This data set lists the Fermi velocity and density of states near the Fermi level of 12 crystals of space group I4/mmm, all calculated with PBE in VASP 6.6.1. All crystal structures in this set come from an earlier relaxation with PBEsol.

```
crystal	mean Fermi velocity (×10⁵ m/s)	DOS within 0.2 eV of the Fermi level (states/eV per atom)
Cu2Pt	8.013	0.363
PtBi2	7.560	0.436
WGe2	4.579	0.267
Ti2InCu	3.384	1.243
Hf2Au	4.951	0.360
MnGaNi2	4.624	0.431
NbAl2	4.467	0.722
NbGe2	7.035	0.304
Ti2GaCu	3.177	1.082
YC2	9.338	0.255
Hf2Pd	4.819	0.596
Mn3Zn	3.021	0.894
```

- There is a tendency, with some exceptions, for the Fermi velocity to be lower in crystals where the density of states near the Fermi level is higher.
- Compare PtBi2 with WGe2. Although PtBi2 has the higher density of states near the Fermi level (0.436 states/eV per atom, against 0.267 states/eV per atom for WGe2), its Fermi velocity of 7.560 ×10⁵ m/s is higher than the 4.579 ×10⁵ m/s of WGe2.
- The density of states near the Fermi level hardly separates PtBi2 (0.436 states/eV per atom) from MnGaNi2 (0.431 states/eV per atom), whereas the Fermi velocity does: 7.560 ×10⁵ m/s for PtBi2 and 4.624 ×10⁵ m/s for MnGaNi2.
- Among the crystals, 3 contain copper. Their mean density of states near the Fermi level is 0.896 states/eV per atom, compared with 0.474 states/eV per atom for the others.
- Of all crystals in the table, Ti2InCu has the highest density of states near the Fermi level (1.243 states/eV per atom) and YC2 the lowest (0.255 states/eV per atom).